**Density, band gap and volume per atom in a set of crystals of three elements**

Below are the density, band gap and volume per atom of 11 crystals of three elements. They were calculated with LDA. The program was VASP 6.6.1. Mean atomic mass comes directly from the formula. The calculations do not produce it.

```
crystal    structure  mean atomic mass (u)  density (g/cm³)  band gap (eV)  volume per atom (Å³)
LaSc3N4         Cmmm                  41.2            5.415          0.000                 12.64
NaMoO2          R-3m                  37.7            6.319          0.000                  9.92
TaVGe         P4/nmm                 101.5           11.464          0.000                 14.70
Cu3Pd3Sb2       Pmm2                  94.2           10.605          0.000                 14.75
VMo3N4         P-3m1                  49.4            8.756          0.000                  9.36
MgCd2O3           Cm                  49.5            5.776          0.411                 14.24
B2SbAs            Pm                  54.6            5.851          0.647                 15.49
GaCuO2      P6_3/mmc                  41.3            6.467          1.187                 10.61
Zn2SeS         P-4m2                  60.4            4.986          1.585                 20.13
MgZnO2          Cmmm                  30.4            4.219          2.053                 11.97
BeTeO4           I-4                  33.4            3.951          2.608                 14.05
```

The mean band gap is 1.252 eV for the 5 crystals that contain oxygen. It is 0.372 eV for all other crystals. As a rule, a higher density goes with a smaller band gap in this table. GaCuO2 and LaSc3N4 form an exception. GaCuO2 has the higher density of the two, with 6.467 g/cm³ against 5.415 g/cm³. Its band gap, however, is larger, with 1.187 eV against 0.000 eV.